**Table of shear modulus, volume per atom and transverse speed of sound for crystals of space group P-6m2**

This table collects calculated shear modulus, volume per atom and transverse speed of sound for 11 crystals of space group P-6m2, obtained with SevenNet-l3i5 in SevenNet 0.13.0.

| crystal | shear modulus (GPa) | volume per atom (Å³) | transverse speed of sound (km/s) |
|---|---|---|---|
| Sc2AlGaO6 | 85.6 | 10.97 | 4.47 |
| FeCo4Ni3 | 74.1 | 10.88 | 2.88 |
| Y2AlGaO6 | 71.7 | 12.45 | 3.81 |
| Ni5CuRu | 61.7 | 11.49 | 2.55 |
| AlCo4Ge | 61.2 | 11.57 | 2.76 |
| NbCo6Mo | 55.8 | 11.84 | 2.42 |
| Co3Cu5 | 37.4 | 12.39 | 2.12 |
| Al3Cu5 | 25.1 | 13.67 | 2.04 |
| GdYTe2 | 24.6 | 30.19 | 1.89 |
| LaYAl6 | 17.2 | 21.05 | 2.12 |
| Y4Sb2S3 | 16.3 | 27.91 | 1.88 |

The highest shear modulus in the table belongs to Sc2AlGaO6, at 85.6 GPa, and the lowest to Y4Sb2S3, at 16.3 GPa. Crystals with a higher transverse speed of sound tend to have a higher shear modulus.

The tendency does not hold for LaYAl6 and Al3Cu5. Although LaYAl6 has a higher transverse speed of sound, 2.12 km/s against 2.04 km/s, its shear modulus of 17.2 GPa is lower than the 25.1 GPa of Al3Cu5. For the 4 crystals that contain yttrium, the mean shear modulus is 32.5 GPa, against 57.3 GPa for the rest.